Computed values of effective electron mass and mean nearest-neighbour distance for crystals of space group C2/m

In the table that follows, 9 crystals of space group C2/m are listed together with their effective electron mass and mean nearest-neighbour distance, as calculated with PBEsol in VASP.

| crystal | electron mass (mₑ) | mean nearest-neighbour distance (Å) |
|---|---|---|
| NaLi3O4 | 1.00 | 1.79 |
| Al2Ga2SnO8 | 0.32 | 1.87 |
| TiGe3O8 | 1.21 | 1.90 |
| MgSnO3 | 0.28 | 1.96 |
| LuGaO3 | 0.34 | 1.99 |
| LaMg2TaO6 | 0.56 | 2.01 |
| MgZnO2 | 0.26 | 2.11 |
| Pb2OF5 | 0.48 | 2.11 |
| Cs4NiPdAs4 | 0.63 | 2.81 |

Within this set of crystals, the effective electron mass shows no evident dependence on the mean nearest-neighbour distance. Averaged over the 3 crystals that contain magnesium, the effective electron mass amounts to 0.37 mₑ. For the rest of the table the corresponding mean is 0.66 mₑ.

At one end of the range lies TiGe3O8, with an effective electron mass of 1.21 mₑ, and at the other end lies MgZnO2, with an effective electron mass of 0.26 mₑ. The comparison of Al2Ga2SnO8 with TiGe3O8 is instructive. With a mean nearest-neighbour distance of 1.87 Å and 1.90 Å, respectively, the two are almost alike in this respect, but their effective electron masses of 0.32 mₑ and 1.21 mₑ are clearly distinct. Calculations of this kind do not show whether all of these crystals can be made, and some of them exist only on paper.